**Table of maximum atomic spin moments for crystals of space group P4_322 that contain oxygen**

For 10 crystals of space group P4_322 that contain oxygen I computed the maximum atomic spin moments with r2SCAN. The calculations were carried out in VASP, and the table summarizes the results. The crystal structures were relaxed beforehand with PBE+U. The mean atomic mass column requires no calculation, as it is determined by the formula of each crystal.

| crystal | max. spin moment of an atom (μB) | mean atomic mass (u) |
|---|---|---|
| NaCrFeO4 | 4.0 | 27.83 |
| LiNbMnO4 | 4.5 | 31.25 |
| NaNbMnO4 | 4.5 | 33.55 |
| NaNbFeO4 | 3.6 | 33.68 |
| LiVSbO4 | 1.0 | 34.81 |
| VZnCdO4 | 1.0 | 41.82 |
| NaTaFeO4 | 3.6 | 46.25 |
| NbTlFeO4 | 3.7 | 59.59 |
| VAgBiO4 | 1.0 | 61.68 |
| VHgSbO4 | 0.0 | 62.47 |

The mean maximum atomic spin moment is 0.8 μB among the 4 crystals that contain vanadium and 4.0 μB among those that do not. On the whole, the maximum atomic spin moment falls as the mean atomic mass rises: where the mean atomic mass is higher, the maximum atomic spin moment is mostly smaller. This does not hold for NbTlFeO4 and LiVSbO4. Although NbTlFeO4 has the higher mean atomic mass (59.59 u against 34.81 u), its maximum atomic spin moment (3.7 μB) is larger than that of LiVSbO4 (1.0 μB).